**Densities of states near the Fermi level across crystals that contain niobium**

This page collects the calculated densities of states near the Fermi level of 9 crystals that contain niobium, obtained with RPBE in GPAW. The structures were relaxed beforehand with PBE, a different method. The mean atomic mass follows from the formula alone and was not calculated.

```
crystal            mean atomic mass (u)  DOS within 0.2 eV of the Fermi level (states/eV per atom)
TiNbC2 (R-3m)                      41.2                                                      0.320
SrNbO3 (I4/mcm)                    45.7                                                      0.258
TaNbSe5 (I4mm)                     95.5                                                      0.541
Sr2NbSnO6 (C2/m)                   48.3                                                      0.183
NbAgRu2 (Heusler)                 100.7                                                      1.304
TaNbP2 (P-6m2)                     84.0                                                      0.606
ZrNbC2 (R-3m)                      52.0                                                      0.322
Nb3Ga2 (P4/mbm)                    83.6                                                      0.409
NbVC2 (R-3m)                       42.0                                                      0.451
```

Of all entries, NbAgRu2 has the highest density of states near the Fermi level (1.304 states/eV per atom) and Sr2NbSnO6 the lowest density of states near the Fermi level (0.183 states/eV per atom). Crystals with a higher mean atomic mass mostly have a higher density of states near the Fermi level as well. One exception is Sr2NbSnO6 compared with TiNbC2: a higher mean atomic mass (48.3 u against 41.2 u), but a lower density of states near the Fermi level (0.183 states/eV per atom against 0.320 states/eV per atom).